**Crystals that contain aluminium: formation energy, bulk modulus and mean nearest-neighbour distance**

None of the numbers in this table were measured. They are the formation energy, bulk modulus and mean nearest-neighbour distance of 15 crystals that contain aluminium, computed with PET-OMAD-S in UPET.

```
crystal,structure,formation energy (eV/atom),bulk modulus (GPa),mean nearest-neighbour distance (Å)
ScAlGa4N6,P3m1,-0.915,173.3,1.95
Sc2AlGaN4,P2/m,-1.388,225.0,2.12
Al5P4N,Imm2,-0.629,93.6,2.19
HfTaAlC,P-3m1,-0.653,153.3,2.36
Zn2AlAgSe4,I-42m,-0.615,61.5,2.44
Al2SbP,P3m1,-0.267,62.7,2.45
Al2In2SbAs2P,C2,-0.264,59.0,2.48
Al2Cu,antifluorite,-0.176,99.0,2.48
Al2In6AsP7,P3m1,-0.266,65.9,2.48
AlGa2SbAs2,Imm2,-0.245,58.1,2.50
Al3Sb2P,P3m1,-0.202,59.0,2.51
Al2SbAs,Pmc2_1,-0.255,57.7,2.51
Al3Ga3Sb5P,Cm,-0.146,52.9,2.55
Al6Ga4InBSb12,Cm,-0.045,51.7,2.58
HfAl2Ru,F-43m,-0.445,151.8,2.73
```

Of all the crystals in the table, Al6Ga4InBSb12 has the highest formation energy, at -0.045 eV/atom, and Sc2AlGaN4 has the lowest, at -1.388 eV/atom. As a rule of thumb, the bulk modulus runs against the formation energy here. A crystal whose formation energy is higher mostly has a bulk modulus that is lower. One exception is Al2Cu. Its formation energy of -0.176 eV/atom is higher than the -0.615 eV/atom of Zn2AlAgSe4, but its bulk modulus, at 99.0 GPa, is higher than that of Zn2AlAgSe4, at 61.5 GPa. On average, the formation energy is -0.977 eV/atom for the 3 crystals that contain nitrogen and -0.298 eV/atom for the remaining ones.